Calculated values of the net spin moment per atom, band gap, density and volume per atom are reported here for 6 crystals of space group P-4m2. All calculations used r2SCAN as implemented in VASP.

<table>
<tr><th>crystal</th><th>net moment per atom (μB)</th><th>band gap (eV)</th><th>density (g/cm³)</th><th>volume per atom (Å³)</th></tr>
<tr><td>HfTi2VO8</td><td>0.083</td><td>0.00</td><td>5.3</td><td>11.843</td></tr>
<tr><td>La3V3Tl2C2</td><td>0.617</td><td>0.00</td><td>7.8</td><td>21.462</td></tr>
<tr><td>TaVO4</td><td>0.333</td><td>0.91</td><td>8.2</td><td>9.983</td></tr>
<tr><td>MnFeCo3Ni3</td><td>1.751</td><td>0.00</td><td>8.6</td><td>11.216</td></tr>
<tr><td>Mg2Co3Pt3C2</td><td>0.498</td><td>0.00</td><td>10.8</td><td>12.845</td></tr>
<tr><td>TiV3W8</td><td>0.179</td><td>0.00</td><td>13.8</td><td>16.770</td></tr>
</table>

Crystals with a larger volume per atom tend to have a smaller band gap.